# A table of lattice parameter a and elastic constant C13 for crystals of space group P3m1 that contain sulfur

In the table that follows, each of 11 crystals of space group P3m1 that contain sulfur is listed with its lattice parameter a and elastic constant C13, as calculated in VASP with PBEsol.

```
crystal     a (Å)  C13 (GPa)
Mg3HgSe2S2  4.153      37.69
MgZnCd4S6   4.045      45.89
CdHgS2      4.150      44.39
Zn3HgTe2S2  4.133      35.80
MgHg2S3     4.121      41.65
ZnHg2S3     4.022      48.01
ZnCd2S3     4.000      46.33
Mg3Te2S     4.353      28.17
Zn5CdTe5S   4.250      30.75
Zn3HgSeS3   3.912      45.38
Mg3CdTeS3   4.172      37.06
```

The elastic constant C13 is highest for ZnHg2S3, at 48.01 GPa, and lowest for Mg3Te2S, at 28.17 GPa. Broadly speaking, the crystals with a higher elastic constant C13 are those with a smaller lattice parameter a, though the link is a tendency rather than a rule. One exception is Mg3HgSe2S2 compared with Zn3HgTe2S2. Its elastic constant C13 of 37.69 GPa exceeds the 35.80 GPa of Zn3HgTe2S2, while its lattice parameter a of 4.153 Å is larger than the 4.133 Å of Zn3HgTe2S2. Among the crystals, 4 contain tellurium. Their mean elastic constant C13 is 32.95 GPa, against 44.19 GPa for the others.